Films with (100) faces that contain aluminium and their mean nearest-neighbour distance and surface energy

The table lists the mean nearest-neighbour distance and surface energy of 9 films with (100) faces that contain aluminium. All values were calculated with EAM in LAMMPS 22 Jul 2025.

\begin{tabular}{lrrrr}
\hline
crystal & crystal structure & film & mean nearest-neighbour distance (Å) & surface energy (J/m²) \\
\hline
AlCu3(100) & Pmmn & 6.3 Å & 2.4770 & 1.253 \\
AlAg8(100) & I4/mmm & 4.3 Å & 2.7883 & 1.114 \\
TiAl2(100) & Cmmm & 9.8 Å & 2.8085 & 1.049 \\
TiAl(100) & P4/nmm & 9.8 Å & 2.7564 & 1.374 \\
AlPb(100) & C2/m & 21.1 Å & 2.9769 & 0.497 \\
Al2Ni(100) & C2/m & 12.8 Å & 2.5409 & 1.264 \\
Al6Cu(100) & C2/m & 5.6 Å & 2.6094 & 0.964 \\
Al3Ag(100) & C2/m & 9.6 Å & 2.8085 & 0.955 \\
Al4CuPt(100) & I422 & 12.2 Å & 2.5969 & 1.253 \\
\hline
\end{tabular}

Where the mean nearest-neighbour distance is larger, the surface energy is usually lower. Compare TiAl(100) and AlCu3(100). The mean nearest-neighbour distance is 2.7564 Å for TiAl(100) and 2.4770 Å for AlCu3(100). The surface energy of TiAl(100), 1.374 J/m², is nevertheless higher than that of AlCu3(100), 1.253 J/m². The mean nearest-neighbour distance ranges from 2.4770 Å for AlCu3(100) to 2.9769 Å for AlPb(100).